This table contains calculated values of the maximum shift of a host atom and density of states near the Fermi level for 7 point defects in crystals that contain arsenic. The calculations were made with PBE in the unnamed plane-wave code.

| crystal | crystal structure | defect | max. shift of a host atom (Å) | DOS within 0.4 eV of the Fermi level (states/eV per atom) |
|---|---|---|---|---|
| In6Sb2As3P | P3m1 | As interstitial, cell of 37 atoms | 0.50 | 0.4 |
| BaPd2As2 | P4/mmm | As-on-Pd antisite, cell of 30 atoms | 0.17 | 0.4 |
| Ta2AsP | Imm2 | Ta interstitial, cell of 37 atoms | 0.45 | 0.3 |
| ScBAs2 | Cm | O interstitial, cell of 37 atoms | 0.70 | 0.2 |
| SrCu4As2 | R-3m | Sr vacancy, cell of 27 atoms | 0.10 | 0.2 |
| TaNbAsP | Imm2 | Ta-on-Nb antisite, cell of 36 atoms | 0.00 | 0.2 |
| Ga2AsN | Cm | N vacancy (site 1 of 4), cell of 31 atoms | 0.83 | 0.1 |

No systematic connection between the density of states near the Fermi level and the maximum shift of a host atom can be made out from the values listed. The largest maximum shift of a host atom in the table is found for the N vacancy in Ga2AsN (0.83 Å), the smallest for the Ta-on-Nb antisite in TaNbAsP (0.00 Å).